# Volumes per atom of crystals that contain lithium

We calculated the volumes per atom of 10 crystals that contain lithium with PET-OMAD-S, using UPET 0.3.1. The table collects the results. The mean atomic mass is not a calculated result. It follows from the formula.

<table>
<tr><th>crystal</th><th>mean atomic mass (u)</th><th>volume per atom (Å³)</th></tr>
<tr><td>Li6SeC (P-6m2)</td><td>16.6</td><td>13.061</td></tr>
<tr><td>Li3As (Cu3Au type)</td><td>23.9</td><td>14.692</td></tr>
<tr><td>LiGaAs (P6_3/mmc)</td><td>50.5</td><td>16.841</td></tr>
<tr><td>Li2AuCl3 (P-3m1)</td><td>52.9</td><td>17.720</td></tr>
<tr><td>LiZnPSe4 (I-4)</td><td>59.9</td><td>24.303</td></tr>
<tr><td>Li4SO (P4/mmm)</td><td>12.6</td><td>11.374</td></tr>
<tr><td>LiAuSb (P4_222)</td><td>108.6</td><td>21.944</td></tr>
<tr><td>LiMg2Pd (Heusler)</td><td>40.5</td><td>16.448</td></tr>
<tr><td>Li2CuAgS2 (P-6m2)</td><td>41.6</td><td>15.640</td></tr>
<tr><td>Sr2LiReO6 (Fm-3m)</td><td>46.4</td><td>11.897</td></tr>
</table>

Crystals with a higher mean atomic mass mostly have a larger volume per atom too. Li3As and Sr2LiReO6 are one counterexample. The mean atomic mass of Sr2LiReO6 (46.4 u) is higher than that of Li3As (23.9 u), but the volume per atom of Sr2LiReO6 (11.897 Å³) is smaller than that of Li3As (14.692 Å³). The volume per atom ranges from 11.374 Å³ for Li4SO up to 24.303 Å³ for LiZnPSe4.